## Fermi velocity and density of states near the Fermi level for a set of crystals of space group P4/mmm

This table holds calculated values for 11 crystals of space group P4/mmm. It gives their Fermi velocity and density of states near the Fermi level. r2SCAN in VASP 6.6.1 was used. Relaxation of the structures was done earlier, with PBEsol. Mean atomic mass is fixed by the formula. It is not an output of the calculations.

| crystal | mean Fermi velocity (×10⁵ m/s) | DOS within 0.2 eV of the Fermi level (states/eV per atom) | mean atomic mass (u) |
|---|---|---|---|
| NbCo2Ru | 3.6 | 0.89 | 78 |
| TiZn2Pd | 3.6 | 0.74 | 71 |
| CoNiSi2 | 4.2 | 0.48 | 43 |
| TiTaAl2 | 5.3 | 0.55 | 71 |
| Al2NiRu | 5.6 | 0.33 | 53 |
| SrCuO2 | 7.0 | 0.17 | 46 |
| ZnNiCu2 | 7.0 | 0.26 | 63 |
| HfTiN2 | 7.7 | 0.39 | 64 |
| ZrTaC2 | 8.1 | 0.26 | 74 |
| Cu3Pt | 8.6 | 0.31 | 96 |
| LiInPt2 | 8.6 | 0.29 | 128 |

The density of states near the Fermi level ranges from 0.17 states/eV per atom for SrCuO2 to 0.89 states/eV per atom for NbCo2Ru. The density of states near the Fermi level and the Fermi velocity tend to move in opposite directions. A higher density of states near the Fermi level mostly goes with a lower Fermi velocity. Cu3Pt is an exception. Its density of states near the Fermi level is higher than that of SrCuO2 (0.31 states/eV per atom against 0.17 states/eV per atom). But its Fermi velocity is higher: 8.6 ×10⁵ m/s against 7.0 ×10⁵ m/s. The 3 crystals that contain copper have a mean density of states near the Fermi level of 0.25 states/eV per atom. The others have a mean of 0.49 states/eV per atom.